Oxygen vacancies: maximum atomic spin moment and gap between filled and empty levels

Calculations with r2SCAN in the unnamed code provide the maximum atomic spin moment and gap between filled and empty levels of the 11 oxygen vacancies shown in the table below. The structures used here are those obtained from a previous relaxation with PBEsol.

```
crystal,crystal structure,defect,max. spin moment of an atom (μB),gap between filled and empty levels (eV)
Sr2LaRuO6,R-3,"O vacancy, cell of 29 atoms",1.332,0.00
TiNiO3,R-3,"O vacancy, cell of 39 atoms",1.596,0.00
ZrHfTi2O8,C222,"O vacancy (next to 2 Ti and 1 Zr), cell of 35 atoms",0.206,0.00
BaTiO3,P4mm,"O vacancy (next to 1 Ti), cell of 29 atoms",0.192,0.00
SrTiGeO5,P2_1/c,"O vacancy (site 4 of 5), cell of 31 atoms",0.395,0.02
K6MnO4,P6_3mc,"O vacancy (8-fold site), cell of 43 atoms",3.804,0.05
TaVAl2O8,Cm,"O vacancy (site 7 of 8), cell of 35 atoms",0.927,0.30
CaFeP2O7,P-1,"O vacancy (site 7 of 7), cell of 43 atoms",3.531,0.59
MgCoO2,Pc,"O vacancy (next to 3 Co and 1 Mg), cell of 31 atoms",2.334,1.02
FeSbO4,Cmmm,"O vacancy (next to 2 Fe and 1 Sb), cell of 23 atoms",3.921,1.12
Li2MnO3,C2/m,"O vacancy (site 2 of 2), cell of 35 atoms",2.916,1.82
```

The table shows a broad tendency for the gap between filled and empty levels to follow the maximum atomic spin moment: where the maximum atomic spin moment is larger, the gap between filled and empty levels is usually larger too. One departure concerns the O vacancy in K6MnO4 and the O vacancy in MgCoO2. With a maximum atomic spin moment of 3.804 μB, the O vacancy in K6MnO4 exceeds the O vacancy in MgCoO2 (2.334 μB), while its gap between filled and empty levels, at 0.05 eV, is smaller than that of the O vacancy in MgCoO2, at 1.02 eV. The 4 crystals that contain titanium have a mean gap between filled and empty levels of 0.01 eV, compared with 0.70 eV for the remainder.